**Calculated formation energy and volume per atom across crystals of two elements**

We calculated the formation energy and volume per atom of 12 crystals of two elements. The method was SevenNet-l3i5, and the program was SevenNet 0.13.0. The results fill the table below.

| crystal | formation energy (eV/atom) | volume per atom (Å³) |
|---|---|---|
| Ti2O (CdI2 type) | −1.837 | 12.329 |
| La3Pt2 (R-3) | −0.999 | 28.064 |
| Nb2S5 (C2/m) | −0.650 | 30.370 |
| NaO3 (I4/mcm) | −0.564 | 12.780 |
| Sr2Si (antifluorite) | −0.331 | 37.896 |
| Ba2Si (antifluorite) | −0.298 | 43.876 |
| CuPd (P-3m1) | −0.060 | 13.748 |
| FeNi (WC type) | −0.036 | 11.224 |
| CoNi (P4/mmm) | −0.025 | 10.851 |
| W3Mo2 (R-3m) | −0.024 | 16.113 |
| MnAg3 (Cu3Au type) | 0.157 | 17.281 |
| WSe3 (P6/mmm) | 0.235 | 30.915 |

The formation energy ranges from −1.837 eV/atom for Ti2O up to 0.235 eV/atom for WSe3. There is no obvious pattern between the volume per atom and the formation energy in these data. Similar volume per atom does not mean similar formation energy. Nb2S5 and WSe3 show this, with a volume per atom of 30.370 Å³ and 30.915 Å³ but a formation energy of −0.650 eV/atom and 0.235 eV/atom.